Band gap, surface energy and electron affinity of films with (11-20) faces that contain tellurium

Listed here are 14 films with (11-20) faces that contain tellurium together with their band gap, surface energy and electron affinity. The calculations used r2SCAN as implemented in GPAW.

\begin{tabular}{lrrrrr}
\hline
crystal & crystal structure & film & band gap (eV) & surface energy (J/m²) & electron affinity (eV) \\
\hline
Ca2TeSe(11-20) & R3m & 9.5 Å & 2.92 & 0.41 & 2.480 \\
Cd2TeSe(11-20) & P3m1 & 4.4 Å & 2.56 & 0.24 & 3.398 \\
ZnHgTeS(11-20) & P3m1 & 4.3 Å & 2.40 & 0.19 & 3.567 \\
CdPbTeS(11-20) & R3m & 8.4 Å & 1.49 & 0.22 & 3.600 \\
CdPbTeSe(11-20) & R3m & 8.5 Å & 1.31 & 0.24 & 3.764 \\
CdTe(11-20) & wurtzite & 13.8 Å & 1.82 & 0.24 & 3.782 \\
ZnCdTeSe(11-20) & R3m & 8.6 Å & 1.91 & 0.33 & 3.829 \\
ZnCdHgTe3(11-20) & P3m1 & 9.0 Å & 1.57 & 0.21 & 3.844 \\
HgZnTe2(11-20) & R3m & 8.9 Å & 1.47 & 0.19 & 3.873 \\
Hg2TeSe(11-20) & R3m & 4.6 Å & 1.49 & 0.12 & 3.899 \\
GeTe(11-20) & R3m & 8.4 Å & 0.81 & 0.26 & 4.086 \\
GeSn2Te2Se(11-20) & P3m1 & 6.4 Å & 0.70 & 0.33 & 4.171 \\
CdSiTeC(11-20) & R3m & 7.8 Å & 0.91 & 0.45 & 4.317 \\
GaInTe2(11-20) & R-3m & 4.3 Å & 0.80 & 0.16 & 4.699 \\
\hline
\end{tabular}

- On the whole, electron affinity runs against band gap: where the band gap is larger, the electron affinity tends to be smaller.
- ZnCdTeSe(11-20) and CdPbTeS(11-20) go against this: ZnCdTeSe(11-20) has the larger band gap of the two (1.91 eV against 1.49 eV), yet its electron affinity is larger, 3.829 eV against 3.600 eV.
- Likewise, ZnCdHgTe3(11-20) has a larger band gap than CdPbTeSe(11-20), 1.57 eV compared with 1.31 eV, while its electron affinity is larger, with 3.844 eV for ZnCdHgTe3(11-20) and 3.764 eV for CdPbTeSe(11-20).
- The band gap is largest for Ca2TeSe(11-20) and smallest for GeSn2Te2Se(11-20), at 2.92 eV and 0.70 eV respectively.